Distance to the site's neighbours and change in volume per atom of titanium-doped crystals

For each of 18 titanium-doped crystals, the table shows the distance to the site's neighbours and change in volume per atom. These are calculated values (EAM, LAMMPS 22 Jul 2025).

| crystal | crystal structure | defect | mean distance to neighbours (Å) | change in volume (%) |
|---|---|---|---|---|
| ZrFe2 | I4_1/amd | Ti-doped, −1.5% biaxial strain in the (001) plane, cell of 24 atoms | 2.866 | −0.3 |
| Ta2W2Mo | R3m | Ti-doped, cell of 35 atoms | 2.794 | 0.3 |
| TaNi3 | Pmmn | Ti-doped, cell of 32 atoms | 2.592 | 0.4 |
| ZrMo2 | cubic Laves | Ti-doped, cell of 24 atoms | 3.163 | −0.5 |
| W2Mo | I4/mmm | Ti-doped, cell of 27 atoms | 2.750 | 0.3 |
| ZrNi5 | F-43m | Ti-doped, cell of 24 atoms | 2.769 | −0.1 |
| Ta3WMo3 | R3m | Ti-doped, −2.25% biaxial strain in the (0001) plane, cell of 28 atoms | 2.943 | −0.1 |
| TaCo3Ni3Mo | Amm2 | Ti-doped, cell of 32 atoms | 2.615 | 1.7 |
| ZrCu5 | F-43m | Ti-doped, cell of 24 atoms | 2.831 | 0.2 |
| Ta | bcc | Ti-doped, cell of 32 atoms | 2.871 | −0.1 |
| FeNi3 | Cu3Au type | Ti-doped, cell of 32 atoms | 2.567 | 1.4 |
| Mo | bcc | Ti-doped, cell of 32 atoms | 2.737 | 0.3 |
| W | bcc | Ti-doped, cell of 32 atoms | 2.748 | 0.3 |
| Al5Ag | P2/m | Ti-doped, cell of 36 atoms | 2.876 | 0.4 |
| WMo2 | I4/mmm | Ti-doped, cell of 27 atoms | 2.745 | 0.3 |
| TaPd3 | I4/mmm | Ti-doped, cell of 36 atoms | 2.821 | 0.0 |
| W4Mo | R-3m | Ti-doped, cell of 35 atoms | 2.747 | 0.3 |
| Fe | bcc | Ti-doped, cell of 32 atoms | 2.540 | 0.7 |

Ordering the crystals by rising distance to the site's neighbours puts them roughly in order of falling change in volume per atom. Ti-doped Al5Ag and Ti-doped ZrNi5 are an exception. Ti-doped Al5Ag has a larger distance to the site's neighbours than Ti-doped ZrNi5 (2.876 Å and 2.769 Å), but a larger change in volume per atom (0.4 % and −0.1 %). By distance to the site's neighbours, Ti-doped ZrMo2 comes out on top with 3.163 Å and Ti-doped Fe at the bottom with 2.540 Å.